The table lists the density of states near the Fermi level and work function of 16 films that contain nickel. All values were calculated with LDA in CP2K.

```
crystal,crystal structure,film,DOS within 0.2 eV of the Fermi level (states/eV per atom),work function (eV)
Ni3Ge(111),Cu3Au type,10.2 Å,1.09,5.06
CoNi3Si2(010),P2_1/m,3.7 Å,1.08,4.92
La2Ni2I(11-20),P-6m2,6.1 Å,1.02,3.33
NiSb2(010),Pnnm,6.4 Å,0.90,4.57
TlNi2S2(100),I4/mmm,5.6 Å,0.86,4.67
Ni3Bi2As4(111),–,"10 Å, Bi at the surface",0.64,4.21
Sc2Ni2Sn(100),P4/mbm,3.5 Å,0.61,3.42
NiCuSb2(10-10),P-3m1,7.0 Å,0.60,4.89
CdNiSn2(10-10),–,"7 Å, Sn at the surface",0.57,4.38
TiNiSi2(100),Pmmn,9.6 Å,0.57,4.75
NiGe(11-20),R-3m,8.4 Å,0.57,4.59
Ni3Sn2Sb2(001),C2/m,15.3 Å,0.50,4.60
Ni3As4P2(111),–,"10 Å, P at the surface",0.35,5.19
NiB(001),Cmcm,5.9 Å,0.31,5.38
NiSi2(111),fluorite,12.6 Å,0.31,4.57
ZnNiAs2Te2(100),Pmn2_1,8.7 Å,0.27,4.60
```

We see no clear link between the density of states near the Fermi level and the work function here. In the table, the density of states near the Fermi level ranges from 0.27 states/eV per atom for ZnNiAs2Te2(100) to 1.09 states/eV per atom for Ni3Ge(111). So Ni3Ge(111) has the highest density of states near the Fermi level and ZnNiAs2Te2(100) the lowest density of states near the Fermi level.